Crystals that contain oxygen: band gaps

We calculated the band gaps for 10 crystals that contain oxygen with LDA (VWN) in FLEUR MaX-R8.1, and the results are listed below. The crystal structures themselves come from an earlier relaxation with r2SCAN, a separate method. The mean atomic mass is worked out from the formula, not from the calculations.

| crystal | structure | mean atomic mass (u) | band gap (eV) |
|---|---|---|---|
| Ba2LaTaO6 | R-3 | 69 | 3.63 |
| HfCdO3 | R-3 | 68 | 2.86 |
| KNbO3 | R3m | 36 | 2.28 |
| InCdCuO3 | P3m1 | 56 | 0.00 |
| ScVO4 | I4_1/a | 27 | 2.37 |
| La3YO6 | Pm | 60 | 3.70 |
| LiBiO3 | R-3c | 53 | 0.71 |
| MgHgO2 | Pmmn | 64 | 0.00 |
| KTaO2 | P6_3/mmc | 63 | 1.03 |
| BaTaO3 | cubic perovskite | 73 | 0.00 |

If you compare the mean atomic mass with the band gap, no clear pattern shows up in this table.